Calculated longitudinal speed of sound, Poisson's ratio and volume per atom of crystals that contain iridium

We consider here 8 crystals that contain iridium, whose longitudinal speed of sound, Poisson's ratio and volume per atom were computed with MACE-MPA-0 in MACE and are listed in the table that follows.

| crystal | longitudinal speed of sound (km/s) | Poisson's ratio | volume per atom (Å³) |
|---|---|---|---|
| Ni6PdIrSi8 (Pm) | 5.97 | 0.314 | 12.755 |
| Co3IrRu (I4mm) | 5.71 | 0.278 | 12.423 |
| NbAl5Ir2 (I4/mmm) | 5.69 | 0.248 | 15.031 |
| ZrTaIr2Si2 (Pmn2_1) | 5.53 | 0.295 | 15.535 |
| CoIr (C2/m) | 5.44 | 0.257 | 12.909 |
| NbAl2Ir (I-4m2) | 5.28 | 0.363 | 15.465 |
| Hf2Al3Ir (R-3m) | 5.00 | 0.269 | 16.942 |
| Pd2PtIrGe4 (Pm) | 4.23 | 0.343 | 16.397 |

The Poisson's ratio is highest for NbAl2Ir, with 0.363, and lowest for NbAl5Ir2, with 0.248. One looks in vain here for a systematic link between the Poisson's ratio and the longitudinal speed of sound.